Crystals that contain tin: volume per atom and density

For 8 crystals that contain tin I calculated the volume per atom and density with SevenNet-l3i5, running the calculations in SevenNet. The table lists the results. The column with the mean atomic mass comes from the formulas, not from the calculations.

```
crystal	structure	mean atomic mass (u)	volume per atom (Å³)	density (g/cm³)
SiSn	R-3m	73.4	27.5	4.432
Si2GeSnC2	Imm2	45.3	15.1	4.981
MgZnSn2O4	P3m1	48.9	15.8	5.138
Al3AgSn	Cm	61.5	19.2	5.326
Sn5Se3S2	C2/m	89.5	26.6	5.584
SiGeSn2O8	Imm2	38.8	10.8	5.996
Zr3SnO8	Pm-3m	43.4	11.4	6.316
AuSn	NiAs type	157.8	23.9	10.976
```

I find the largest volume per atom for SiSn (27.5 Å³) and the smallest volume per atom for SiGeSn2O8 (10.8 Å³). Most crystals with a larger volume per atom also come out with a higher mean atomic mass. Against this tendency, the mean atomic mass of SiSn (73.4 u) is lower than that of AuSn (157.8 u), although SiSn has a larger volume per atom (27.5 Å³ against 23.9 Å³). Averaged over the 3 crystals that contain oxygen, the volume per atom is 12.7 Å³. For the rest it is 22.5 Å³.